Table: shear modulus and elastic constant C44 of crystals of space group I4/m

Listed below are the shear modulus and elastic constant C44 of 9 crystals of space group I4/m, as calculated with MACE-MPA-0 in MACE.

| crystal | shear modulus (GPa) | C44 (GPa) |
|---|---|---|
| Cu4TeSe5 | 27.01 | 21 |
| Al4Rh | 33.74 | 24 |
| Sr2TiRuS6 | 30.16 | 25 |
| Ba4SrO5 | 36.79 | 35 |
| Mg4ZnSe5 | 40.17 | 42 |
| Fe4Ni | 75.91 | 120 |
| Mg4ZnO5 | 101.89 | 124 |
| ScHf4N5 | 150.47 | 136 |
| Ti5CN4 | 196.19 | 179 |

The shear modulus is highest for Ti5CN4 (196.19 GPa) and lowest for Cu4TeSe5 (27.01 GPa). On the whole, a higher elastic constant C44 tends to come with a higher shear modulus. An exception: Sr2TiRuS6 has an elastic constant C44 of 25 GPa and Al4Rh one of 24 GPa, so the elastic constant C44 of Sr2TiRuS6 is higher. Even so, the shear modulus of Sr2TiRuS6 (30.16 GPa) is lower than that of Al4Rh (33.74 GPa).